This table records the maximum atomic spin moments calculated for 13 crystals that contain ruthenium. SIESTA was used with vdW-DF-cx throughout. Before these calculations, all structures had been relaxed with PBE. The mean atomic mass in the table was not a result of the calculations but followed from the formula.

| crystal | mean atomic mass (u) | max. spin moment of an atom (μB) |
|---|---|---|
| NbIr2RuO8 (Cmm2) | 59 | 0.000 |
| TiRuPb2O6 (Pmm2) | 66 | 0.430 |
| TaRuO4 (P2_1/c) | 58 | 0.627 |
| KLaRu2Se6 (P4/mmm) | 85 | 0.651 |
| Ba2VRuO6 (P4/mmm) | 52 | 0.857 |
| SrRu2PbO6 (I-42m) | 59 | 1.003 |
| CoRu2 (CdI2 type) | 87 | 1.041 |
| SrRuO3 (I4/mcm) | 47 | 1.056 |
| SrRuO3 (cubic perovskite) | 47 | 1.117 |
| Nb2CoRu (P4/mmm) | 86 | 1.177 |
| SrRuO3 (Imma) | 47 | 1.230 |
| Co5NiRu (Cm) | 65 | 1.675 |
| Mn3Ru3Ge2 (Amm2) | 77 | 2.552 |

- No crystal in the table had a maximum atomic spin moment above that of Mn3Ru3Ge2, which was 2.552 μB, or below that of NbIr2RuO8, which was 0.000 μB.
- In this set of crystals, the mean atomic mass gave no clear indication of the maximum atomic spin moment.
- Similar mean atomic masses did not mean similar maximum atomic spin moments. TiRuPb2O6 and Co5NiRu had mean atomic masses of 66 u and 65 u but maximum atomic spin moments of 0.430 μB and 1.675 μB.
- Of the crystals in the table, 8 contain oxygen. Their maximum atomic spin moment averaged 0.790 μB, whereas the others averaged 1.419 μB.